## Elastic constant C44, density of states near the Fermi level and electron mean free path at 300 K, crystals that contain zirconium

Listed below are 12 crystals that contain zirconium. Their elastic constant C44, density of states near the Fermi level and electron mean free path at 300 K were calculated in the unnamed code with PBEsol.

| crystal | C44 (GPa) | DOS within 0.2 eV of the Fermi level (states/eV per atom) | electron mean free path at 300 K (nm) |
|---|---|---|---|
| Zr2HfCN2 (P3m1) | 200 | 0.28 | 6.84 |
| ZrHfAlN3 (I4mm) | 174 | 0.19 | 7.66 |
| ZrHfC2 (P4/mmm) | 164 | 0.14 | 22.45 |
| ZrNbCN (I4_1md) | 141 | 0.33 | 3.31 |
| ZrHfN2 (P-6m2) | 125 | 0.26 | 9.75 |
| ZrTiSi (P-62m) | 109 | 0.67 | 6.66 |
| ZrNi4Cu (F-43m) | 106 | 0.62 | 8.20 |
| Zr3Ti3SiGe2 (P-62m) | 105 | 0.62 | 5.91 |
| ZrMoN (P3m1) | 86 | 0.31 | 7.81 |
| K2ZrRuO6 (Fm-3m) | 75 | 0.48 | 13.02 |
| ZrAlNi2 (P6_3/mmc) | 63 | 0.71 | 5.02 |
| Zr2PC (P-3m1) | 62 | 0.58 | 2.13 |

Where elastic constant C44 is higher, density of states near the Fermi level is mostly lower. ZrTiSi and K2ZrRuO6 go against this. ZrTiSi has the higher elastic constant C44 (109 GPa against 75 GPa) but a higher density of states near the Fermi level (0.67 states/eV per atom against 0.48 states/eV per atom). Averaged over the 4 crystals that contain hafnium, elastic constant C44 is 166 GPa. The remaining crystals average 93 GPa. Zr2HfCN2 tops the table in elastic constant C44 with 200 GPa, and Zr2PC comes last with 62 GPa. These calculations do not show whether all of these crystals can be made. Some exist only on paper.